## Results for crystals of two elements: density of states near the Fermi level, Drude plasma energy, basal-plane phonon-limited resistivity at 300 K and volume per atom

For 12 crystals of two elements, the density of states near the Fermi level, Drude plasma energy, basal-plane phonon-limited resistivity at 300 K and volume per atom were calculated with PBEsol using the unnamed plane-wave code, and the table gives the results.

```
crystal	structure	DOS within 0.2 eV of the Fermi level (states/eV per atom)	Drude plasma energy (eV)	basal-plane phonon-limited resistivity at 300 K (μΩ cm)	volume per atom (Å³)
HfAu2	I4/mmm	0.48	2.9	48	18.0
Ti3C2	R-3m	0.48	3.2	14	11.8
RhO2	rutile	0.59	3.7	9	10.2
Al5Mo	R32	0.26	4.1	20	15.2
Hf2N	CdI2 type	0.82	4.2	47	15.2
KAu2	P6/mmm	0.21	4.5	8	27.4
VS	WC type	0.72	4.7	17	12.7
In3Ir2	P-3m1	0.59	5.3	15	19.2
AlCu	WC type	0.24	6.2	8	13.2
TaAu3	P4/mmm	0.53	6.6	9	17.0
CuRu3	P-6m2	0.71	6.7	8	13.0
Ag3Au	I4/mmm	0.27	8.4	2	16.7
```

Of all entries, Ag3Au reaches the highest Drude plasma energy (8.4 eV) and HfAu2 the lowest (2.9 eV). As the basal-plane phonon-limited resistivity at 300 K increases, the Drude plasma energy mostly decreases. The tendency fails for VS and RhO2. Although VS has the higher basal-plane phonon-limited resistivity at 300 K, 17 μΩ cm against 9 μΩ cm, its Drude plasma energy of 4.7 eV is higher than the 3.7 eV of RhO2. Hf2N and Ti3C2 form a further exception. The basal-plane phonon-limited resistivity at 300 K of Hf2N, 47 μΩ cm, is higher than the 14 μΩ cm of Ti3C2, but its Drude plasma energy, 4.2 eV, is higher than the 3.2 eV of Ti3C2.